### Results for crystals of space group Cc: Debye temperature, Poisson's ratio and mean nearest-neighbour distance

For 9 crystals of space group Cc, the table gives the Debye temperature, Poisson's ratio and mean nearest-neighbour distance as calculated with PET-OMAD-S in UPET.

| crystal | elastic Debye temperature (K) | Poisson's ratio | mean nearest-neighbour distance (Å) |
|---|---|---|---|
| SiGeSnN4 | 530.18 | 0.3240 | 1.800 |
| SiS2 | 325.38 | 0.2212 | 2.137 |
| ZnSnAsP | 290.10 | 0.2849 | 2.421 |
| Zn2P3C2N | 272.03 | 0.3082 | 1.639 |
| In2CdSnAs3P | 236.47 | 0.3028 | 2.575 |
| Ga2TeSeS | 216.52 | 0.1848 | 2.385 |
| SiSe2 | 206.96 | 0.2168 | 2.292 |
| In2S3 | 192.75 | 0.2557 | 2.459 |
| Sr2Hf2Pb2As | 176.14 | 0.2933 | 2.868 |

A larger mean nearest-neighbour distance is, for the most part, accompanied by a lower Debye temperature. Compare SiS2 and Zn2P3C2N: the first has the larger mean nearest-neighbour distance, 2.137 Å against 1.639 Å, but its Debye temperature is higher, 325.38 K against 272.03 K. ZnSnAsP and SiSe2 form a second exception: ZnSnAsP has the larger mean nearest-neighbour distance (2.421 Å against 2.292 Å), yet its Debye temperature is higher (290.10 K against 206.96 K). No crystal here exceeds Sr2Hf2Pb2As in mean nearest-neighbour distance, and none falls below Zn2P3C2N.